A table of density and mean nearest-neighbour distance for crystals of space group R3m

Using MACE-MPA-0+D3(BJ) in MACE, we calculated the density and mean nearest-neighbour distance of 13 crystals of space group R3m, and the results are listed below. Unlike the other columns, the mean atomic mass comes straight from the formula rather than from the calculations. Whether every one of these crystals can be synthesised is not something these calculations answer, and a few are purely hypothetical.

```
crystal,density (g/cm³),mean atomic mass (u),mean nearest-neighbour distance (Å)
BiSb3Te6,6.93,134,3.051
MnBi2Te2Se2,7.47,127,2.860
MoTeSe,7.57,101,2.605
InSe,5.33,97,2.660
GaSe,5.02,74,2.449
BeSnAs2,5.21,69,2.373
MoSeS,6.14,69,2.452
MgCdSeS,4.01,62,2.499
Zn2SeS,4.75,60,2.371
ZnGaTlO4,7.61,58,2.010
AlSe,3.59,53,2.442
ScInN2,5.18,47,2.112
Si4SnC5,4.24,29,1.904
```

The table spans mean nearest-neighbour distance values from 1.904 Å for Si4SnC5 up to 3.051 Å for BiSb3Te6. Crystals with a higher mean atomic mass tend to have a larger mean nearest-neighbour distance as well, though there are exceptions.

Exceptions exist. For GaSe, the mean atomic mass is 74 u and the mean nearest-neighbour distance 2.449 Å, for MgCdSeS they are 62 u and 2.499 Å, so the mean atomic mass of GaSe is higher while its mean nearest-neighbour distance is smaller. Zn2SeS also breaks the pattern relative to AlSe. With 60 u, its mean atomic mass is higher than the 53 u of AlSe, while its mean nearest-neighbour distance is smaller, at 2.371 Å compared with 2.442 Å. With one element replaced by its heavier group neighbour at each step, the mean nearest-neighbour distance climbs throughout: AlSe 2.442 Å, GaSe 2.449 Å, InSe 2.660 Å.